Survey of point defects in crystals that contain silicon with respect to density of states near the Fermi level and defect formation energy

Calculations with PBE in VASP 6.6.1 were carried out for 9 point defects in crystals that contain silicon. The table gives the resulting density of states near the Fermi level and defect formation energy.

| crystal | crystal structure | defect | DOS within 0.4 eV of the Fermi level (states/eV per atom) | defect formation energy (eV) |
|---|---|---|---|---|
| Ni3Si | Cu3Au type | H interstitial, cell of 33 atoms | 0.484 | -0.110 |
| ZrSi | Cmcm | Zr-on-Si antisite, cell of 28 atoms | 0.458 | 2.127 |
| Ni2Si | antifluorite | Si vacancy, cell of 23 atoms | 0.442 | 1.397 |
| Si2Ge5Sn | P3m1 | Sn vacancy, cell of 31 atoms | 0.241 | 1.561 |
| MoSiN2 | P3m1 | Mo interstitial, cell of 37 atoms | 0.222 | 5.638 |
| Co2NiSi6 | I4/mmm | O interstitial, cell of 37 atoms | 0.213 | -0.723 |
| Si10SnC | Cm | Si vacancy (site 8 of 10), cell of 23 atoms | 0.174 | 2.527 |
| W3Si5Ge | Cm | W vacancy (next to 10 Si), cell of 26 atoms | 0.168 | 3.044 |
| Si4Ge3C | P-43m | O interstitial, cell of 33 atoms | 0.064 | -1.975 |

For the crystals listed, the density of states near the Fermi level gives no reliable indication of the defect formation energy. No crystal in the table exceeds the defect formation energy of the Mo interstitial in MoSiN2, which is 5.638 eV, and none falls below that of the O interstitial in Si4Ge3C, which is -1.975 eV. Averaged over the 3 crystals that contain nickel, the defect formation energy is 0.188 eV. For the others, the average is 2.154 eV.